**Density and mean nearest-neighbour distance calculated for crystals of space group P4/mmm**

The following table contains density and mean nearest-neighbour distance for 14 crystals of space group P4/mmm. The values were calculated with the chgnet package at the CHGNet 0.3.0 level.

```
crystal	density (g/cm³)	mean nearest-neighbour distance (Å)
Ta4Co2WMo	14.599	2.743
AlBBi2O6	8.967	1.900
TiSnPb2O6	8.417	2.157
GdIn5Rh	8.351	2.918
ScAlBi2O6	7.975	2.071
Ba2SrHf3O9	7.865	2.259
BaTi2PbO6	6.938	2.157
Ba2NbRuO6	6.710	2.186
SrTi2PbO6	6.513	2.138
La2AlFeO6	6.504	2.071
CdPbS2	6.503	2.899
CaTi2PbO6	6.002	2.114
La2ScTiO6	5.945	2.155
Mg2SeS	3.442	2.675
```

Of all entries, the mean nearest-neighbour distance is largest for GdIn5Rh (2.918 Å) and smallest for AlBBi2O6 (1.900 Å). The mean nearest-neighbour distance and the density do not appear to be related in any clear way here. Along CaTi2PbO6 2.114 Å, SrTi2PbO6 2.138 Å, BaTi2PbO6 2.157 Å, where only one element changes down a group of the periodic table, the mean nearest-neighbour distance increases steadily.